**Calculated Debye temperature, Poisson's ratio and refractive index for crystals that contain nitrogen**

We calculated the Debye temperature, Poisson's ratio and refractive index of 11 crystals that contain nitrogen with r2SCAN, using the unnamed plane-wave code. The table collects the results.

\begin{tabular}{lrrrr}
\hline
crystal & structure & elastic Debye temperature (K) & Poisson's ratio & long-wavelength refractive index \\
\hline
ScAlIn2N4 & P-42m & 473.94 & 0.3249 & 2.460 \\
ZrZnN2 & P3m1 & 544.36 & 0.3003 & 2.819 \\
AlGa3In2N6 & P31m & 552.34 & 0.2797 & 2.413 \\
ScGa2N3 & Imm2 & 531.28 & 0.3263 & 2.425 \\
ScInN2 & Cm & 413.61 & 0.3469 & 2.494 \\
ScAl2InN4 & P3m1 & 563.44 & 0.3218 & 2.330 \\
ScGa5N6 & R3 & 583.97 & 0.2902 & 2.375 \\
Zr2N2O & I4/mmm & 398.83 & 0.3812 & 2.301 \\
AlN & zinc blende & 961.90 & 0.2401 & 2.063 \\
Si2PbN4 & I-42d & 541.45 & 0.2982 & 2.575 \\
Sc2InN3 & P-3m1 & 688.58 & 0.2367 & 2.894 \\
\hline
\end{tabular}

Crystals with a higher Poisson's ratio mostly have a lower Debye temperature. Compare ScAl2InN4 and Si2PbN4. The Poisson's ratio of ScAl2InN4 is higher, 0.3218 against 0.2982, but its Debye temperature is higher: 563.44 K against 541.45 K.